The following table collects the distance to the site's neighbours and density of states near the Fermi level for 12 point defects in crystals that contain zirconium. Every entry comes from a calculation with HSE06 in the unnamed code.

```
crystal	crystal structure	defect	mean distance to neighbours (Å)	DOS within 0.4 eV of the Fermi level (states/eV per atom)
Zr5C3N2	R-3m	Ti-doped, cell of 30 atoms	2.2507	0.19
YZrN2	R-3m	Hf-doped, cell of 28 atoms	2.2656	0.18
Zr2InN	P6_3/mmc	C-doped, cell of 32 atoms	2.2704	0.33
Zr5Ga2C3	R-3m	Ti-doped, cell of 30 atoms	2.3161	0.25
ZrHf2C2	R-3m	Nb-doped, cell of 35 atoms	2.3219	0.38
Zr3InN2	P6_3/mmc	P-doped, cell of 36 atoms	2.4661	0.37
ZrHfSn	P-62m	Na-doped, cell of 27 atoms	2.8125	0.47
ScZr3Co8	R3m	Lu-doped, cell of 48 atoms	2.8826	0.78
ZrCo2Si2	I4/mmm	Bi-doped, cell of 25 atoms	2.9900	0.30
Zr5Si3	P6_3/mcm	Sn-doped, cell of 32 atoms	2.9937	0.38
Zr6In2Co	P-62m	16.7% Mg	3.1605	0.80
Sc9ZrIn2	P4/mmm	Hf-doped, cell of 24 atoms	3.2069	0.96
```

If we sort by density of states near the Fermi level, Hf-doped Sc9ZrIn2 comes out on top with 0.96 states/eV per atom and Hf-doped YZrN2 ends up last with 0.18 states/eV per atom. Now compare density of states near the Fermi level with distance to the site's neighbours. On the whole, the crystals with a higher density of states near the Fermi level are also the ones whose distance to the site's neighbours is larger. An exception appears with Nb-doped ZrHf2C2 and Bi-doped ZrCo2Si2. Although Nb-doped ZrHf2C2 has the higher density of states near the Fermi level (0.38 states/eV per atom against 0.30 states/eV per atom), its distance to the site's neighbours of 2.3219 Å is smaller than the 2.9900 Å of Bi-doped ZrCo2Si2. The same kind of exception turns up again for Lu-doped ScZr3Co8 and Sn-doped Zr5Si3. Here Lu-doped ScZr3Co8 has the higher density of states near the Fermi level, 0.78 states/eV per atom against 0.38 states/eV per atom for Sn-doped Zr5Si3, yet its distance to the site's neighbours of 2.8826 Å is smaller than the 2.9937 Å found for Sn-doped Zr5Si3. If we pick out the 4 crystals that contain nitrogen, their mean density of states near the Fermi level is 0.27 states/eV per atom, compared with 0.54 states/eV per atom for the remaining ones.